The table lists maximum zone-centre phonon frequency without LO shift and volume per atom for 9 crystals of space group P3m1, calculated with PET-MAD-S 1.6 in UPET.

| crystal | max. phonon at Γ, no LO shift (cm⁻¹) | volume per atom (Å³) |
|---|---|---|
| AlInBN3 | 1210.0 | 10.6 |
| NbAl2WN4 | 843.7 | 11.4 |
| HfSi5Ge6 | 404.5 | 22.5 |
| Na4PI2N | 1015.3 | 25.8 |
| Al3Ga3As2N4 | 768.0 | 14.1 |
| GePbC2 | 718.3 | 15.1 |
| ReWMoSe9 | 307.3 | 30.8 |
| ScBN2 | 1119.2 | 10.3 |
| Cd3Hg5S8 | 290.4 | 25.9 |

Of all entries, ReWMoSe9 has the largest volume per atom (30.8 Å³) and ScBN2 the smallest (10.3 Å³). The volume per atom is mostly smaller where the maximum zone-centre phonon frequency without LO shift is higher. Against this tendency, the maximum zone-centre phonon frequency without LO shift of Na4PI2N exceeds that of Al3Ga3As2N4 (1015.3 cm⁻¹ against 768.0 cm⁻¹), while its volume per atom is larger: 25.8 Å³ against 14.1 Å³. The 3 entries that contain aluminium average 12.0 Å³ in volume per atom, against 21.7 Å³ for all other entries.